The band gaps of crystals that contain aluminium

The values in the table were not taken from experiment but calculated with r2SCAN in VASP: they gave the band gaps of 11 crystals that contain aluminium. The structures used here had first been relaxed with a different method, PBEsol. The column for mean atomic mass did not come from the calculations. It was worked out from the formula.

```
crystal,band gap (eV),mean atomic mass (u)
Al4In2PN5 (P3m1),0.000,36.55
HfAl (Cmcm),0.000,102.74
YAl8Ru4 (I4/mmm),0.000,54.54
AlCo3 (Fm-3m),0.000,50.95
Al4NiCu (Cmmm),0.000,38.36
Al2Ga3Sb4As (Imm2),0.747,82.51
Al2In3N5 (Cm),1.116,46.85
ScAl2GaN4 (R-3m),1.728,28.08
AlAsO4 (P-42_1m),2.357,27.65
ScAl2InN4 (Pm),2.503,33.72
YAlO3 (P6_3/mmc),4.375,32.78
```

Crystals with a larger band gap mostly had a lower mean atomic mass, though the tendency was not strict. One exception was Al2Ga3Sb4As. Its band gap of 0.747 eV was larger than the 0.000 eV of Al4In2PN5, but its mean atomic mass of 82.51 u was higher than the 36.55 u of Al4In2PN5.